The table lists the effective electron masses of 6 crystals that contain calcium, calculated with RPBE in VASP. Structural relaxation preceded these calculations and used PBE. The column of mean atomic mass is taken from the formula of each crystal. Whether each of these crystals can be made is not settled by such calculations. Some of them exist only on paper.

| crystal | structure | mean atomic mass (u) | electron mass (mₑ) |
|---|---|---|---|
| Cs5Ca2As3 | I4/mmm | 96.95 | 0.239 |
| Cs4RbCa2As3 | I4/mmm | 92.20 | 0.210 |
| Cs3Rb2Ca2As3 | Imm2 | 87.46 | 0.196 |
| Ca2HfSnO6 | Amm2 | 47.34 | 0.379 |
| Ca2ZrSnO6 | Amm2 | 38.61 | 0.516 |
| BaCaTi2O6 | P4/mmm | 36.91 | 0.590 |

- In most cases, a crystal with a higher mean atomic mass has a smaller effective electron mass.
- One exception is Cs5Ca2As3. It has a higher mean atomic mass than Cs3Rb2Ca2As3, 96.95 u against 87.46 u, but a larger effective electron mass, 0.239 mₑ against 0.196 mₑ.
- Crystals that contain oxygen, 3 in number, average 0.495 mₑ in effective electron mass. The remaining ones average 0.215 mₑ.
- The effective electron mass ranges from 0.196 mₑ for Cs3Rb2Ca2As3 to 0.590 mₑ for BaCaTi2O6.